The numbers below are calculated, not measured. They give density, effective electron mass, volume per atom and formation energy for 7 crystals of three elements, from revPBE+D3(BJ) runs in CP2K 2026.2.

```
crystal,density (g/cm³),electron mass (mₑ),volume per atom (Å³),formation energy (eV/atom)
Zn3CdO4 (Pm),5.9,0.1,13.20,-1.202
TlAsI4 (Cmmm),5.3,0.2,41.38,-0.596
TlSbI4 (Cmmm),5.1,0.3,45.47,-0.694
Ga4InP5 (I-4m2),4.4,0.1,20.92,-0.351
Mg5TeSe4 (I-4m2),3.5,0.2,27.14,-1.070
RbKO (P4/nmm),3.1,0.4,24.75,-0.972
RbNaO (P4/nmm),3.0,0.4,22.62,-0.845
```

Crystals with a higher density mostly have a smaller effective electron mass. It's a tendency, not a rule. TlAsI4 and Ga4InP5 go against this. TlAsI4 has the higher density of the two (5.3 g/cm³ against 4.4 g/cm³), but its effective electron mass is larger: 0.2 mₑ against 0.1 mₑ. Zn3CdO4 has the highest density, at 5.9 g/cm³. RbNaO has the lowest, at 3.0 g/cm³.